We calculated the degree of spin polarisation near the Fermi level and mean nearest-neighbour distance of 11 crystals of space group P-4m2 with PBE, using the unnamed code, and collected the results in this table.

\begin{tabular}{lrr}
\hline
crystal & degree of spin polarisation (\%) & mean nearest-neighbour distance (Å) \\
\hline
Al2Fe3Mo3C2 & 20.13 & 2.1272 \\
FeNi3PtRu3 & 6.27 & 2.5676 \\
TaCo3Rh3W & 10.06 & 2.6068 \\
FeNi3Pd3Pt & 57.92 & 2.5963 \\
Mn3Zn2Cr3C2 & 20.53 & 2.0939 \\
MnCoNi3Pt3 & 56.97 & 2.5930 \\
V3Ga2Co3N2 & 13.46 & 2.0655 \\
FeCo3Ni3Pt & 67.24 & 2.5144 \\
V3Mn3Ga2N2 & 3.48 & 2.0830 \\
NbCo3Rh3W & 9.73 & 2.6065 \\
Co3Rh3WMo & 0.84 & 2.6198 \\
\hline
\end{tabular}

- The largest mean nearest-neighbour distance in the table belongs to Co3Rh3WMo, at 2.6198 Å, and the smallest mean nearest-neighbour distance belongs to V3Ga2Co3N2, at 2.0655 Å.
- The degree of spin polarisation near the Fermi level doesn't follow the mean nearest-neighbour distance in any obvious pattern across this table.
- With a mean nearest-neighbour distance of 2.6068 Å for TaCo3Rh3W and 2.5930 Å for MnCoNi3Pt3, the two are almost level, yet their values of degree of spin polarisation near the Fermi level differ clearly, at 10.06 % and 56.97 %.